# Selected crystals of two elements and their calculated density, band gap and mean nearest-neighbour distance

Calculations with PBE+SOC in SIESTA provided the density, band gap and mean nearest-neighbour distance of the 17 crystals of two elements collected in the following table.

| crystal | structure | density (g/cm³) | band gap (eV) | mean nearest-neighbour distance (Å) |
|---|---|---|---|---|
| CaTe | rock salt | 4.233 | 1.5 | 3.2039 |
| CdTe | rock salt | 7.049 | 0.0 | 3.0463 |
| HgTe | rock salt | 9.853 | 0.0 | 3.0241 |
| CdTe | wurtzite | 5.557 | 0.5 | 2.8541 |
| LiI | wurtzite | 3.218 | 4.2 | 2.8193 |
| LiBr | NiAs type | 3.405 | 4.8 | 2.7671 |
| BaO | NiAs type | 6.084 | 2.4 | 2.7581 |
| InAs | zinc blende | 5.271 | 0.0 | 2.6876 |
| GaP | WC type | 4.612 | 0.0 | 2.6308 |
| BeTe | wurtzite | 5.037 | 2.5 | 2.4449 |
| GaP | zinc blende | 3.936 | 1.6 | 2.3983 |
| NaF | rock salt | 2.660 | 6.0 | 2.3576 |
| ZrN | rock salt | 7.158 | 0.0 | 2.3025 |
| HfN | rock salt | 13.619 | 0.0 | 2.2725 |
| In2O | Pn-3m | 5.871 | 0.0 | 2.2428 |
| ZnO | zinc blende | 5.432 | 0.8 | 2.0066 |
| ZnO | wurtzite | 5.495 | 1.0 | 1.9977 |

The values of the mean nearest-neighbour distance span the interval between 1.9977 Å, found for ZnO (wurtzite), and 3.2039 Å, found for CaTe. Within this table, the mean nearest-neighbour distance and the density show no clear relation to each other. Although the mean nearest-neighbour distance of ZrN (2.3025 Å) is close to that of HfN (2.2725 Å), the two crystals differ markedly in density: 7.158 g/cm³ against 13.619 g/cm³.